## Crystals that contain gallium: band gaps

Calculations with r2SCAN in VASP gave the band gaps listed here. The table holds 13 crystals that contain gallium. Geometry: relaxed with PBEsol before the calculations shown here. Note on the mass column: it is taken from the formula, not from the calculations.

| crystal | mean atomic mass (u) | band gap (eV) |
|---|---|---|
| Y2Ga5N7 (R-3m) | 45 | 1.4 |
| Ga3Sb2P (I-4m2) | 81 | 0.5 |
| Hf6Ga2Fe (P-62m) | 141 | 0.0 |
| SrGa2Cd2 (I4/mmm) | 90 | 0.0 |
| Mn3Ga4 (Immm) | 63 | 0.0 |
| Ga3AlN4 (R3m) | 37 | 2.6 |
| GaN (WC type) | 42 | 0.0 |
| Sc3AlGaBN6 (Cm) | 27 | 2.4 |
| ScZnGaO4 (R3m) | 35 | 2.9 |
| AlGa3As2N2 (P-4m2) | 52 | 0.3 |
| GaIn2As3 (Imm2) | 87 | 0.3 |
| Y4Sc3GaN8 (P2/m) | 42 | 0.6 |
| Ga2CdSe4 (I-4) | 81 | 1.9 |

Group the crystals. 3 of them contain scandium, with a mean band gap of 2.0 eV. The others give a mean of 0.7 eV. As a rule, a larger band gap comes with a lower mean atomic mass. The rule is not strict. Ga2CdSe4 and GaN are one exception. The band gap of Ga2CdSe4 is larger (1.9 eV against 0.0 eV). But its mean atomic mass is higher (81 u against 42 u).